**Surface energy and work function of films that contain silver**

Here we look at 11 films that contain silver. Their surface energy and work function were calculated with PBEsol, using GPAW 26.7.0, and are given in the table.

| crystal | crystal structure | film | surface energy (J/m²) | work function (eV) |
|---|---|---|---|---|
| Li4AlCu2Ag(11-20) | R-3m | 10.6 Å | 0.788 | 3.380 |
| ScAgGe(10-10) | P-62m | 7.9 Å | 1.465 | 3.851 |
| SrAg2As2(100) | P4/nmm | 11.0 Å | 0.775 | 4.096 |
| InCuAgSn(100) | Pmn2_1 | 6.2 Å | 0.789 | 4.223 |
| Ag6Au(11-20) | R-3 | 11.4 Å | 1.179 | 4.365 |
| AgBiS2(11-20) | R-3m | 6.0 Å | 0.655 | 4.506 |
| CoAgO2(11-20) | R-3m | 7.1 Å | 1.563 | 4.556 |
| AgMo(010) | P2_1/m | 12.3 Å | 2.085 | 4.584 |
| AgRu3(110) | P4/mmm | 7.6 Å | 2.483 | 4.826 |
| AgAu2(11-20) | P-3m1 | 7.2 Å | 1.205 | 4.830 |
| AgW3(010) | Cmmm | 8.8 Å | 2.673 | 4.843 |

Of all the crystals in the table, AgW3(010) has the largest work function (4.843 eV) and Li4AlCu2Ag(11-20) the smallest (3.380 eV). In general, the work function and the surface energy go up together, although not in every case.

AgBiS2(11-20) and ScAgGe(10-10) depart from this pattern. The work function is larger for AgBiS2(11-20) (4.506 eV) than for ScAgGe(10-10) (3.851 eV), yet the surface energy of AgBiS2(11-20), at 0.655 J/m², is lower than the 1.465 J/m² found for ScAgGe(10-10). AgAu2(11-20) and AgW3(010) have nearly the same work function (4.830 eV and 4.843 eV), but their surface energies are clearly different (1.205 J/m² and 2.673 J/m²).